## A table of density, mean nearest-neighbour distance and formation energy for crystals of two elements

We calculated the density, mean nearest-neighbour distance and formation energy for 15 crystals of two elements and collected the results in the table below. The method was MACE-MPA-0, and the program was MACE.

| crystal | structure | density (g/cm³) | mean nearest-neighbour distance (Å) | formation energy (eV/atom) |
|---|---|---|---|---|
| RhIr | P-3m1 | 17.2 | 2.712 | 0.05 |
| ReB2 | P6_3/mmc | 12.4 | 1.969 | -0.44 |
| CuRh2 | I4/mcm | 10.8 | 2.449 | 0.26 |
| FePd3 | Pmmm | 10.5 | 2.710 | -0.08 |
| Th2Co17 | R-3m | 9.9 | 2.450 | -0.10 |
| Ni3Sn | Pmmn | 9.5 | 2.560 | -0.17 |
| AuGe4 | Ccce | 8.2 | 2.634 | 0.14 |
| VSb2 | I4/mcm | 8.0 | 2.833 | -0.09 |
| NiSn4 | Ccce | 7.6 | 2.726 | -0.11 |
| Zn3Cd | Pmm2 | 7.5 | 2.766 | 0.06 |
| Zr5Sn3 | P6_3/mcm | 7.3 | 2.925 | -0.57 |
| Ti2In | P6_3/mmc | 6.3 | 2.776 | -0.14 |
| TeO2 | P2_12_12_1 | 5.2 | 1.900 | -1.22 |
| Al7Pt | Pmmm | 5.0 | 2.758 | -0.22 |
| TiGe | zinc blende | 3.9 | 2.558 | 0.49 |

We also compared the formation energy with the density, but in this table the two showed no clear relation. Of all the crystals, TiGe had the highest formation energy (0.49 eV/atom), while TeO2 had the lowest (-1.22 eV/atom).